Comparing films with (110) faces by ionisation energy, surface energy, minimum direct gap and electron affinity

In this example, SIESTA 5.4.2 and RPBE were used to calculate the ionisation energy, surface energy, minimum direct gap and electron affinity for 7 films with (110) faces, and the results are collected in the table below.

| crystal | crystal structure | film | ionisation energy (eV) | surface energy (J/m²) | minimum direct gap (eV) | electron affinity (eV) |
|---|---|---|---|---|---|---|
| LuN(110) | rock salt | 10.1 Å | 2.5 | 2.36 | 0.806 | 2.02 |
| AlN(110) | zinc blende | 10.8 Å | 5.5 | 2.27 | 2.644 | 2.93 |
| Sn4PbTe5(110) | I4/mmm | 6.4 Å | 4.1 | 0.05 | 0.831 | 3.30 |
| ZrSiO4(110) | I4_1/amd | 4.7 Å | 7.5 | 1.03 | 3.862 | 3.76 |
| BSb(110) | zinc blende | 3.7 Å | 4.7 | 0.78 | 1.721 | 3.80 |
| TiO2(110) | rutile | 6.6 Å | 7.1 | 0.19 | 2.277 | 4.86 |
| SiGeO4(110) | I4_1md | 6.5 Å | 8.2 | 0.63 | 2.466 | 5.76 |

As a general pattern, the minimum direct gap tends to be larger where the ionisation energy is higher. Some crystals may not follow it. Not every pair follows it. Compare TiO2(110) and AlN(110): the ionisation energy of TiO2(110) is 7.1 eV, that of AlN(110) is 5.5 eV, but for the minimum direct gap we find 2.277 eV for TiO2(110) and 2.644 eV for AlN(110), so the minimum direct gap of TiO2(110) is smaller.